**Results for crystals that contain silver: densities of states near the Fermi level**

Using VASP 6.6.1 at the LAK level, I obtained the densities of states near the Fermi level of 10 crystals that contain silver, as listed below. All structures were first relaxed with PBE, and I used them as they were. The mean atomic mass is not a result of my calculations. It follows directly from the formula.

```
crystal     structure  DOS within 0.2 eV of the Fermi level (states/eV per atom)  mean atomic mass (u)
AgW4             Fmmm                                                      0.510                 168.6
Ag2AuIr          Pmm2                                                      0.697                 151.2
La2AlAgAu4       R-3m                                                      0.455                 150.1
ZnAg2Au          Pmm2                                                      0.252                 119.5
Ag2Sn3          P-3m1                                                      0.424                 114.4
Ag6TeC          P-6m2                                                      0.232                  98.4
Cu3Ag3Sn2        P4mm                                                      0.277                  94.0
Ag2PtO2          R-3m                                                      0.274                  88.6
KAgBr3            R3c                                                      0.319                  77.3
Fe2Ni3Ag3        P4mm                                                      0.782                  76.4
```

- In this table I find no clear relation between the mean atomic mass and the density of states near the Fermi level.
- Nearly the same mean atomic mass does not mean the same density of states near the Fermi level here: KAgBr3 has 77.3 u and 0.319 states/eV per atom, Fe2Ni3Ag3 has 76.4 u and 0.782 states/eV per atom.
- The density of states near the Fermi level ranges from 0.232 states/eV per atom for Ag6TeC up to 0.782 states/eV per atom for Fe2Ni3Ag3.